**Table of minimum direct gaps for crystals that contain iron**

Listed here are 11 crystals that contain iron with their minimum direct gaps. The values come from calculations with HSEsol, run in VASP 6.6.1. All structures were first relaxed with PBEsol. Only the formula is needed for the mean atomic mass, which is therefore not a result of the calculations.

| crystal | structure | minimum direct gap (eV) | mean atomic mass (u) |
|---|---|---|---|
| FeF2 | rutile | 3.73 | 31.3 |
| FeP2 | Pnnm | 1.78 | 39.3 |
| CaMgFeH6 | F-43m | 3.93 | 14.0 |
| NaFeS2 | P4_12_12 | 2.13 | 35.7 |
| FeS2 | Pa-3 | 1.79 | 40.0 |
| MgFePbH6 | F-43m | 2.48 | 32.6 |
| BiFeO3 | R3c | 3.12 | 62.6 |
| FeAs2 | Pnnm | 1.39 | 68.6 |
| NaFeO2 | P4_12_12 | 4.57 | 27.7 |
| FeSbS | P2_1/c | 1.71 | 69.9 |
| ZrFe2Sn | Heusler | 1.64 | 80.4 |

Crystals with a larger minimum direct gap tend to have a lower mean atomic mass. BiFeO3 runs against this tendency: its minimum direct gap of 3.12 eV is larger than that of FeP2 (1.78 eV), yet its mean atomic mass, 62.6 u, is higher than the 39.3 u of FeP2. Between FeAs2, at 1.39 eV, and NaFeO2, at 4.57 eV, lie all other minimum direct gaps of the table.